**Formation energy and density of states near the Fermi level of crystals of space group P-6m2**

For this report, 8 crystals of space group P-6m2 were studied. Their formation energy and density of states near the Fermi level, as calculated with PBE in SIESTA, are shown in the table.

```
crystal    formation energy (eV/atom)  DOS within 0.2 eV of the Fermi level (states/eV per atom)
Hf6GaSn                        -0.207                                                      0.557
HfVNi6                         -0.340                                                      0.696
HfNbNi6                        -0.402                                                      0.583
HfTaNi6                        -0.431                                                      0.487
V3GeS4O                        -0.584                                                      0.590
V2CuAuS4                       -0.677                                                      0.478
TaNb4C2N3                      -0.948                                                      0.441
TiMoN2                         -1.233                                                      0.335
```

The formation energy and the density of states near the Fermi level seem to follow each other: in most cases, a crystal with a higher formation energy also has a higher density of states near the Fermi level. Hf6GaSn departs from this tendency: its formation energy is higher than that of V3GeS4O (-0.207 eV/atom against -0.584 eV/atom), yet its density of states near the Fermi level is lower (0.557 states/eV per atom against 0.590 states/eV per atom).